### Calculated volume per atom, maximum atomic spin moment and Fermi velocity of crystals that contain nickel

In this round I calculated volume per atom, maximum atomic spin moment and Fermi velocity for 6 crystals that contain nickel using VASP 6.6.1 with PBEsol, and I list the values here. The mean atomic mass column is taken from the formulas and not from any of the runs.

\begin{tabular}{lrrrrr}
\hline
crystal & structure & mean atomic mass (u) & volume per atom (Å³) & max. spin moment of an atom (μB) & mean Fermi velocity (×10⁵ m/s) \\
\hline
Fe2NiSi & F-43m & 50 & 10.78 & 2.48 & 2.78 \\
CrNi & CsCl type & 55 & 11.42 & 2.02 & 3.45 \\
MnCoNi2 & P3m1 & 58 & 10.26 & 1.06 & 2.41 \\
NiCu2Ru & P4/mmm & 72 & 11.79 & 0.67 & 2.09 \\
NiAg & CsCl type & 83 & 13.45 & 0.18 & 2.32 \\
NiIr & P3m1 & 125 & 12.53 & 0.15 & 2.53 \\
\hline
\end{tabular}

The volume per atom ranges from 10.26 Å³ for MnCoNi2 to 13.45 Å³ for NiAg. I see a general tendency for a larger volume per atom to go with a higher mean atomic mass. I note an exception in Fe2NiSi compared with MnCoNi2: its volume per atom is larger (10.78 Å³ versus 10.26 Å³), while its mean atomic mass is lower (50 u versus 58 u).